For 8 crystals of space group Fm-3m, the density, band gap and lattice parameter a were calculated with vdW-DF, using SIESTA 5.4.2. The results are collected in the following table. The mean atomic mass listed in the table followed from the formula alone, not from the calculations.

| crystal | density (g/cm³) | band gap (eV) | mean atomic mass (u) | a (Å) |
|---|---|---|---|---|
| Rb2SiF6 | 3.4 | 7.167 | 34.8 | 8.4902 |
| Cs2PtF6 | 5.2 | 2.570 | 63.9 | 9.0391 |
| Ba2HfTiO6 | 6.9 | 2.312 | 59.7 | 8.3069 |
| Cs2PdF6 | 4.4 | 2.053 | 54.0 | 9.0375 |
| Rb2TeBr6 | 3.9 | 1.845 | 86.4 | 10.9756 |
| Cs2NiF6 | 4.1 | 1.559 | 48.7 | 8.9285 |
| Rb2PdBr6 | 4.2 | 0.260 | 84.1 | 10.5910 |
| Ba3WS6 | 4.3 | 0.157 | 78.8 | 10.6994 |

Among the crystals of the table, Rb2TeBr6 had the largest lattice parameter a, at 10.9756 Å, and Ba2HfTiO6 the smallest, at 8.3069 Å. Where the lattice parameter a was larger, the mean atomic mass was mostly higher too.

An exception was found in Cs2NiF6 and Ba2HfTiO6. Although the lattice parameter a was larger for Cs2NiF6 (8.9285 Å) than for Ba2HfTiO6 (8.3069 Å), the mean atomic mass of Cs2NiF6 was lower: 48.7 u against 59.7 u. For the 4 crystals that contain fluorine, the mean lattice parameter a was 8.8738 Å. For the rest of the table it was 10.1432 Å.